The table lists the distance to the site's neighbours and change in volume per atom of 11 point defects in crystals that contain indium, calculated with PET-OMat-S in UPET 0.3.1.

| crystal | crystal structure | defect | mean distance to neighbours (Å) | change in volume (%) |
|---|---|---|---|---|
| In5P3N2 | R3m | Ru-doped, cell of 30 atoms | 1.88 | −2.2 |
| Al2Ga3InP6 | Pmm2 | Zn-doped, cell of 24 atoms | 2.38 | 0.0 |
| YScIn2N4 | R3m | 6.25% O | 2.39 | 0.4 |
| Ga4In2SbAs5 | P3m1 | 20% Si | 2.47 | −1.4 |
| YScInN3 | Imm2 | Hg-doped, −1% biaxial strain in the (100) plane, cell of 30 atoms | 2.49 | 0.5 |
| In2FeS4 | spinel | Ag-doped, cell of 28 atoms | 2.52 | 2.0 |
| GaInSbAs | R3m | Ge-doped, cell of 28 atoms | 2.58 | −2.1 |
| In2AsP | P3m1 | 11.1% Ge | 2.63 | 0.8 |
| In4SbP3 | P-43m | As-doped, cell of 32 atoms | 2.69 | 0.7 |
| In7As4P3 | R3 | Sn-doped, cell of 28 atoms | 2.78 | 1.7 |
| AlGa2InSb4 | Pmm2 | Cd-doped, cell of 32 atoms | 2.81 | 0.8 |

On the whole, entries whose change in volume per atom is larger also show a larger distance to the site's neighbours. YScIn2N4 with 6.25% O runs against this trend: its change in volume per atom is larger than that of Ge-doped GaInSbAs (0.4 % against −2.1 %), yet its distance to the site's neighbours, at 2.39 Å, is smaller than the 2.58 Å of Ge-doped GaInSbAs. Likewise, the distance to the site's neighbours of Ag-doped In2FeS4 is smaller than that of As-doped In4SbP3 (2.52 Å against 2.69 Å), even though Ag-doped In2FeS4 has the larger change in volume per atom, 2.0 % compared with 0.7 %.